## Formation energy and density for a set of crystals of three elements

The table below lists formation energy and density for 7 crystals of three elements, all calculated at the PET-OMAD-S+D3(BJ) level with UPET.

| crystal | structure | formation energy (eV/atom) | density (g/cm³) |
|---|---|---|---|
| NaLi2Sb | Heusler | -0.66 | 3.700 |
| ZnGa2S4 | R-3m | -0.77 | 4.115 |
| Zn4PbS5 | R3m | -0.73 | 5.025 |
| MgGeSe3 | R3c | -0.50 | 5.169 |
| Zn3Se2S | Cmc2_1 | -0.69 | 5.186 |
| SiSnC2 | P6_3mc | 0.36 | 5.530 |
| WSeS | P3m1 | -0.79 | 9.247 |

Across these crystals, density does not follow formation energy in any obvious way. On average, the density comes to 6.534 g/cm³ for the 3 crystals that contain selenium, against 4.593 g/cm³ for the rest. Among these crystals, WSeS has the highest density (9.247 g/cm³) and NaLi2Sb the lowest (3.700 g/cm³).